CP2K calculations at the PBE level were carried out for 8 crystals that contain carbon, and the resulting effective electron mass, volume per atom and density are tabulated below.

```
crystal	electron mass (mₑ)	volume per atom (Å³)	density (g/cm³)
HfSi4C5 (I-4)	1.20	11.45	5.09
Na2MgC2O6 (R-3)	1.17	11.02	2.61
GeC2O6 (C222)	0.70	10.79	3.29
VGaC2 (R3m)	0.57	12.23	4.91
Si7SnC8 (F-43m)	0.34	11.14	3.83
Si3Pb2C5 (R3m)	0.30	13.49	6.88
Si5SnC6 (Cm)	0.29	11.35	4.04
Lu3C2I (P-3m1)	0.27	19.47	9.60
```

Crystals with a larger volume per atom tend to have a higher density as well. This tendency is not followed by Na2MgC2O6 and GeC2O6. Although Na2MgC2O6 has the larger volume per atom (11.02 Å³ against 10.79 Å³), its density is lower (2.61 g/cm³ against 3.29 g/cm³). To obtain the density in g/cm³, the mean atomic mass is taken in u, divided by the volume per atom in Å³, and multiplied by 1.6605.

The volumes calculated with PBE are as a rule slightly larger than measured, which makes the densities slightly too low.